For 18 crystals of space group Cm, the band gaps were calculated with PBEsol+D3(BJ) using GPAW, and the table gives the results. Structures come from a prior relaxation with PBEsol. The mean atomic mass is not a calculated result but follows from the formula.

| crystal | mean atomic mass (u) | band gap (eV) |
|---|---|---|
| Al3Ga2InP6 | 43.4 | 1.387 |
| MgZnHgSe3 | 87.9 | 0.751 |
| Al3InAs4 | 61.9 | 1.164 |
| Sb4Te3Se2S | 106.0 | 0.000 |
| Al3Ga2InAs6 | 65.4 | 0.896 |
| Ga2In4SbAs2P3 | 80.3 | 0.000 |
| Ga2Sb2As3P | 79.8 | 0.000 |
| Al3Ga2InN6 | 34.9 | 1.908 |
| SnSiO3 | 39.0 | 0.000 |
| GaIn2SbAs2 | 95.2 | 0.000 |
| Al3Ga2InAs3P3 | 54.4 | 1.298 |
| Ga2In4Sb3P3 | 88.1 | 0.000 |
| Al2In2BAs5 | 66.9 | 0.349 |
| Al2Ga2As3P | 56.1 | 1.036 |
| Ga2In4Sb2AsP3 | 84.2 | 0.000 |
| AlIn2As3 | 80.2 | 0.303 |
| Ga2In2Sb3P | 95.7 | 0.000 |
| Al3Ga2InSb6 | 88.8 | 0.573 |

Down the group, the band gap falls without a break: Al3Ga2InN6 1.908 eV, Al3Ga2InP6 1.387 eV, Al3Ga2InAs6 0.896 eV, Al3Ga2InSb6 0.573 eV. In most pairs, the crystal with the larger band gap has the lower mean atomic mass.

The tendency fails for MgZnHgSe3 and SnSiO3. Although MgZnHgSe3 has the larger band gap, 0.751 eV against 0.000 eV, its mean atomic mass of 87.9 u is higher than the 39.0 u of SnSiO3. Of the crystals listed, 9 contain aluminium. Their mean band gap is 0.990 eV, while that of the others is 0.083 eV.

PBEsol+D3(BJ) usually gives band gaps below the measured values. Not all of these crystals are necessarily makeable, and calculations like these cannot tell. Some exist only on paper.